We calculated the effective electron mass, effective hole mass, minimum direct gap and bulk modulus of 15 crystals that contain carbon with GFN1-xTB, using tblite 0.8.0. The results are summarized in the table.

| crystal | structure | electron mass (mₑ) | hole mass (mₑ) | minimum direct gap (eV) | bulk modulus (GPa) |
|---|---|---|---|---|---|
| GeC | R-3m | 0.2 | 0.2 | 1.329 | 146 |
| GeC | zinc blende | 0.4 | 0.4 | 3.019 | 159 |
| GeSnC14 | P-42m | 0.5 | 0.5 | 3.368 | 371 |
| Ge3C5 | P-43m | 0.8 | 0.6 | 2.457 | 215 |
| GeC | wurtzite | 0.3 | 0.6 | 2.982 | 160 |
| GeSiC2 | P-4m2 | 0.4 | 0.7 | 3.143 | 184 |
| Si3C5 | P-43m | 0.6 | 0.9 | 1.980 | 252 |
| Si3SnC4 | Amm2 | 0.4 | 0.9 | 1.820 | 194 |
| Si5SnC6 | Pm | 0.4 | 0.9 | 1.851 | 197 |
| Si5SnC6 | R3 | 0.6 | 1.0 | 2.970 | 192 |
| SiC3 | Imm2 | 0.7 | 1.0 | 1.371 | 301 |
| TiSi3C4 | R3m | 2.2 | 1.2 | 0.993 | 191 |
| Si4PbC5 | Cm | 0.4 | 1.3 | 2.055 | 183 |
| Si3PbC4 | Pmm2 | 0.4 | 1.3 | 2.319 | 178 |
| Si2CN4 | P2_1/m | 0.9 | 2.0 | 3.802 | 249 |

On the whole, the effective electron mass and the bulk modulus rise together: a larger effective electron mass mostly goes with a higher bulk modulus. The trend does not hold for TiSi3C4 and GeSnC14. Although TiSi3C4 has a larger effective electron mass (2.2 mₑ versus 0.5 mₑ), its bulk modulus is lower, at 191 GPa compared with 371 GPa.